### Computed density of states near the Fermi level, Fermi velocity and degree of spin polarisation near the Fermi level of crystals of two elements

We calculated the density of states near the Fermi level, Fermi velocity and degree of spin polarisation near the Fermi level of 13 crystals of two elements with PBE, using CP2K 2026.2, and collected the results in the table below. The crystal structures had been relaxed with PBEsol before these calculations. Values of the mean atomic mass were taken from the formula of each crystal rather than from the calculations.

```
crystal   structure  DOS within 0.2 eV of the Fermi level (states/eV per atom)  mean Fermi velocity (×10⁵ m/s)  mean atomic mass (u)  degree of spin polarisation (%)
FeW3          Fm-3m                                                       0.54                            3.13                 151.8                             16.6
CoPd      NiAs type                                                       0.99                            3.42                  82.7                             73.5
FeRh      CsCl type                                                       0.94                            3.17                  79.4                             79.2
Ni2Pd         P-3m1                                                       1.55                            2.69                  74.6                             76.7
CoCu      CsCl type                                                       0.84                            3.61                  61.2                             59.2
GaFe3    Cu3Au type                                                       0.43                            2.92                  59.3                             42.6
FeCo           Cmmm                                                       0.75                            4.11                  57.4                             59.9
FeNi           C2/m                                                       0.87                            2.88                  57.3                             63.2
FeNi           R-3m                                                       0.83                            3.75                  57.3                             59.1
Fe2Co          Fmmm                                                       0.60                            4.25                  56.9                             31.0
MnFe3          Cmmm                                                       0.94                            3.27                  55.6                             44.6
AlCo3         P-6m2                                                       0.72                            3.11                  50.9                             36.9
CrH2       fluorite                                                       0.49                            3.61                  18.0                             22.8
```

- The data showed a general tendency for the density of states near the Fermi level to be higher where the degree of spin polarisation near the Fermi level was higher.
- The tendency did not hold for FeCo compared with MnFe3: with a higher degree of spin polarisation near the Fermi level (59.9 % against 44.6 %), FeCo had a lower density of states near the Fermi level, 0.75 states/eV per atom against 0.94 states/eV per atom.
- GaFe3 and FeW3 formed a further exception: the degree of spin polarisation near the Fermi level of GaFe3 was higher (42.6 % against 16.6 %), whereas its density of states near the Fermi level was lower (0.43 states/eV per atom against 0.54 states/eV per atom).